The density of states near the Fermi level and work function in this table came from PBE calculations run in CP2K 2026.2, one for each of the 8 films with (111) faces. The geometries came from an earlier relaxation with PBEsol.

| crystal | crystal structure | film | DOS within 0.2 eV of the Fermi level (states/eV per atom) | work function (eV) |
|---|---|---|---|---|
| Al2Pt(111) | antifluorite | 6.8 Å | 0.4 | 4.1 |
| NiSi2(111) | fluorite | 15.6 Å | 0.3 | 4.5 |
| Co2CuSi3(111) | – | 12 Å, Cu at the surface | 0.5 | 4.6 |
| Cu(111) | fcc | 16.4 Å | 0.3 | 4.9 |
| HfIr3(111) | Cu3Au type | 9.1 Å | 1.1 | 4.9 |
| Ni(111) | fcc | 8.0 Å | 1.6 | 5.0 |
| NiW3(111) | Cu3Au type | 6.7 Å | 1.2 | 5.0 |
| Ru(111) | fcc | 4.3 Å | 1.4 | 5.1 |

On the whole, work function and density of states near the Fermi level moved together here. Where the work function was larger, the density of states near the Fermi level was mostly higher. One exception was Cu(111) against Al2Pt(111). Cu(111) had the larger work function (4.9 eV against 4.1 eV), yet its density of states near the Fermi level was lower, 0.3 states/eV per atom against 0.4 states/eV per atom.